**Calculation of band gap and effective electron mass for crystals that contain gallium**

Below, 6 crystals that contain gallium are listed together with their band gap and effective electron mass, which were obtained from PW91 calculations in SIESTA 5.4.2. Relaxation of the crystal structures was carried out earlier with LDA. Unlike the other columns, the mean atomic mass follows directly from the formula. Whether every one of these crystals can be made cannot be determined from such calculations. Some are known only on paper.

| crystal | band gap (eV) | electron mass (mₑ) | mean atomic mass (u) |
|---|---|---|---|
| Al2Ga2PN3 (I-42m) | 0.75 | 0.180 | 33.3 |
| Al2Ga2P3N (I-42m) | 0.90 | 0.224 | 37.5 |
| GaAlN2 (P-4m2) | 3.06 | 0.252 | 31.2 |
| GaAlP2 (P-4m2) | 1.48 | 0.331 | 39.7 |
| AlGaO3 (R3c) | 4.20 | 0.349 | 28.9 |
| ScGa2PO7 (Cm) | 4.13 | 0.475 | 29.8 |

The largest band gap in the table is found for AlGaO3 (4.20 eV), the smallest for Al2Ga2PN3 (0.75 eV). Crystals with a larger effective electron mass tend to have a larger band gap as well.

Against the trend, a larger effective electron mass is found for GaAlP2 than for GaAlN2 (0.331 mₑ and 0.252 mₑ), whereas the band gap of GaAlP2 is smaller: 1.48 eV, compared with 3.06 eV. The mean band gap is 1.57 eV for the 3 crystals that contain nitrogen and 3.27 eV for all others.